Effective hole mass and minimum direct gap of crystals that contain selenium

Each row gives one of 17 crystals that contain selenium, with the effective hole mass and minimum direct gap calculated with PBE+D3(BJ) in SIESTA.

```
crystal      structure  hole mass (mₑ)  minimum direct gap (eV)
Sn3Se2S4            Cm            1.06                    1.092
BiSbSe2I2       P2_1/m            1.04                    1.352
Bi2Se2ICl       Pmn2_1            0.86                    1.530
La4MgHgSe8         I-4            0.65                    0.827
CsSb2Se4           P-1            0.61                    1.158
Sn3Se5S             R3            0.57                    0.592
Zn2Cd2SeS3        P3m1            0.40                    0.889
MgZn3Se2S2        P3m1            0.36                    1.901
Se5S                C2            0.26                    0.574
AlGa4In3Se8       P3m1            0.21                    0.670
Cd7Se6S           Imm2            0.19                    0.727
Ga2In4Se5S          Cm            0.17                    0.541
Ga3In3Se4S2         Cm            0.17                    0.602
GaIn2Se3            Cm            0.14                    0.447
GaInSe2         Pmn2_1            0.14                    0.430
GaIn3Se4          P3m1            0.12                    0.355
In4Se3S             Cm            0.12                    0.331
```

The minimum direct gap ranges from 0.331 eV for In4Se3S to 1.901 eV for MgZn3Se2S2. Where the minimum direct gap is larger, the effective hole mass is usually larger as well. Compared with Sn3Se2S4, MgZn3Se2S2 has the larger minimum direct gap (1.901 eV against 1.092 eV) and still the smaller effective hole mass (0.36 mₑ against 1.06 mₑ). With almost equal minimum direct gap, 0.592 eV for Sn3Se5S and 0.602 eV for Ga3In3Se4S2, the two differ clearly in effective hole mass: 0.57 mₑ against 0.17 mₑ. Crystals that contain indium, 7 in number, average 0.482 eV in minimum direct gap. The remaining ones average 1.064 eV.